I calculated the minimum direct gap, ionisation energy and electron affinity of 12 films with (110) faces with PBEsol. The program used was Quantum ESPRESSO. The results are collected in the table. The crystal structures had been relaxed with PBE before these calculations.

```
crystal,crystal structure,film,minimum direct gap (eV),ionisation energy (eV),electron affinity (eV)
BN(110),zinc blende,9.0 Å,2.6,6.70,4.5
Y2Si2O7(110),C2/m,16.3 Å,4.2,6.35,2.1
MgO(110),zinc blende,6.5 Å,3.1,5.62,2.8
AlP(110),zinc blende,5.8 Å,0.5,5.59,5.2
GaP(110),zinc blende,5.8 Å,0.9,5.44,5.0
InCuSe2(110),I-42d,6.2 Å,0.9,5.22,4.4
InP(110),–,"13 Å, P at the surface",0.9,5.19,4.2
SiC(110),zinc blende,"20.1 Å, H-capped",1.5,5.04,3.6
PbSe(110),rock salt,8.7 Å,1.2,4.77,3.7
Ga3Sb2As(110),–,"13 Å, As at the surface",0.4,4.62,4.3
C(110),diamond,"8.8 Å, H-capped",2.1,3.14,1.0
CsH(110),CsCl type,10.9 Å,2.6,2.86,0.7
```

Y2Si2O7(110) has a minimum direct gap of 4.2 eV. This is the largest minimum direct gap in the table. Ga3Sb2As(110) has the smallest minimum direct gap, at 0.4 eV. Most crystals with a larger electron affinity show a smaller minimum direct gap. This does not have to hold for every pair. The trend does not hold for BN(110) and PbSe(110). BN(110) has an electron affinity of 4.5 eV, while PbSe(110) has 3.7 eV. However, BN(110) has a minimum direct gap of 2.6 eV, which is larger than the 1.2 eV of PbSe(110). GaP(110) and Ga3Sb2As(110) also do not follow the tendency. Of the two, GaP(110) has the larger electron affinity, 5.0 eV compared with 4.3 eV. Its minimum direct gap, however, is larger. It is 0.9 eV for GaP(110) and 0.4 eV for Ga3Sb2As(110). The mean minimum direct gap differs between two groups. It is 0.8 eV for the 3 crystals that contain phosphorus. It is 2.1 eV for the others.